For 11 crystals that contain iron, the Young's modulus, longitudinal speed of sound, maximum atomic spin moment and transverse speed of sound were computed with LDA in the unnamed code, and the results appear in the table.

| crystal | structure | Young's modulus (GPa) | longitudinal speed of sound (km/s) | max. spin moment of an atom (μB) | transverse speed of sound (km/s) |
|---|---|---|---|---|---|
| Al3Fe5 | Cmmm | 332.05 | 7.63 | 1.9 | 4.366 |
| MnFe | CsCl type | 305.96 | 7.04 | 1.6 | 3.598 |
| BaLaFe2O6 | Fm-3m | 279.72 | 6.88 | 2.4 | 3.891 |
| LaFeO3 | cubic perovskite | 258.51 | 6.81 | 2.1 | 3.619 |
| AlFe7 | I4/mmm | 277.65 | 6.72 | 2.2 | 3.610 |
| Mn4FeCo3 | P4/mmm | 277.84 | 6.66 | 2.5 | 3.447 |
| ZnFe2Co4Si | P4/mmm | 269.81 | 6.62 | 2.7 | 3.425 |
| ZnFe2Co4Si | P4/nmm | 264.96 | 6.58 | 2.6 | 3.392 |
| FeCo | CsCl type | 269.16 | 6.52 | 2.6 | 3.363 |
| FeNiPt2 | P4/mmm | 295.31 | 5.04 | 3.0 | 2.623 |
| V4FeCuO12 | P-1 | 66.41 | 4.37 | 3.4 | 2.608 |

The largest maximum atomic spin moment belonged to V4FeCuO12 (3.4 μB), the smallest to MnFe (1.6 μB). Broadly, the crystals with the higher longitudinal speeds of sound were those with the smaller maximum atomic spin moments. A counterexample came from ZnFe2Co4Si (P4/mmm) and FeCo: with 6.62 km/s the longitudinal speed of sound of ZnFe2Co4Si (P4/mmm) was higher than the 6.52 km/s of FeCo, but its maximum atomic spin moment of 2.7 μB was larger than 2.6 μB.